### Volume per atom and density for a set of crystals that contain nitrogen

The volume per atom and density in this table were calculated for 11 crystals that contain nitrogen with PBEsol. The calculations were run in the unnamed code. Unlike the other columns, the mean atomic mass comes from the formula alone and not from the calculations.

```json
[
  {"crystal": "HfMo3N4", "structure": "I4/mmm", "volume per atom (Å³)": 10.26, "mean atomic mass (u)": 65, "density (g/cm³)": 10.57},
  {"crystal": "Hf3Ti4N7", "structure": "C2/m", "volume per atom (Å³)": 10.29, "mean atomic mass (u)": 59, "density (g/cm³)": 9.51},
  {"crystal": "Hf3Ge3N4O6", "structure": "Amm2", "volume per atom (Å³)": 12.50, "mean atomic mass (u)": 57, "density (g/cm³)": 7.52},
  {"crystal": "Al4Ga4As5N3", "structure": "Pm", "volume per atom (Å³)": 17.52, "mean atomic mass (u)": 50, "density (g/cm³)": 4.76},
  {"crystal": "Zr3CrMo2N6", "structure": "P3m1", "volume per atom (Å³)": 10.70, "mean atomic mass (u)": 50, "density (g/cm³)": 7.78},
  {"crystal": "HfNb2V3N6", "structure": "P3m1", "volume per atom (Å³)": 9.64, "mean atomic mass (u)": 50, "density (g/cm³)": 8.63},
  {"crystal": "Ga4AsN3", "structure": "P3m1", "volume per atom (Å³)": 13.73, "mean atomic mass (u)": 49, "density (g/cm³)": 5.98},
  {"crystal": "ZrCr4Mo3N8", "structure": "Cm", "volume per atom (Å³)": 9.15, "mean atomic mass (u)": 44, "density (g/cm³)": 7.93},
  {"crystal": "CaZrN2", "structure": "R-3m", "volume per atom (Å³)": 12.99, "mean atomic mass (u)": 40, "density (g/cm³)": 5.09},
  {"crystal": "AlGa3PN3", "structure": "Cm", "volume per atom (Å³)": 13.09, "mean atomic mass (u)": 39, "density (g/cm³)": 4.90},
  {"crystal": "Ca2MgN2", "structure": "Cc", "volume per atom (Å³)": 15.85, "mean atomic mass (u)": 26, "density (g/cm³)": 2.78}
]
```

As a rule, though with some exceptions, the crystals with the higher densities have the smaller volumes per atom. Not every pair follows the pattern. For HfMo3N4 and ZrCr4Mo3N8, the densities are 10.57 g/cm³ and 7.93 g/cm³, so HfMo3N4 has the higher density, yet the volumes per atom are 10.26 Å³ and 9.15 Å³, and the volume per atom of HfMo3N4 is the larger one. Even with more volume per atom, HfMo3N4 ends up denser than ZrCr4Mo3N8, because its mean atomic mass of 65 u exceeds the 44 u of ZrCr4Mo3N8. Since density is mean atomic mass over volume per atom, the heavier atoms decide the outcome. The 4 crystals that contain hafnium have a mean density of 9.06 g/cm³, and the others one of 5.60 g/cm³.